## Calculated values of band gaps for crystals that contain phosphorus

We calculate the band gaps of 6 crystals that contain phosphorus with HSE06+D3(BJ) in VASP 6.6.1, and the table below gives the results. Before these calculations, rev-vdW-DF2 relaxes all crystal structures. The column of mean atomic masses needs no calculation, since the formula fixes it.

| crystal | structure | mean atomic mass (u) | band gap (eV) |
|---|---|---|---|
| GeP | P-3m1 | 51.80 | 0.000 |
| PbP | P-3m1 | 119.09 | 0.000 |
| SiP | P-3m1 | 29.53 | 0.786 |
| P2TeSeS | C2/m | 60.12 | 0.998 |
| P2S3 | Pnma | 31.63 | 1.417 |
| PF3 | P6_3 | 21.99 | 7.332 |

In most cases, a higher mean atomic mass goes with a smaller band gap. P2TeSeS and GeP go against this tendency. The mean atomic mass of P2TeSeS is higher (60.12 u against 51.80 u), yet its band gap is larger (0.998 eV against 0.000 eV).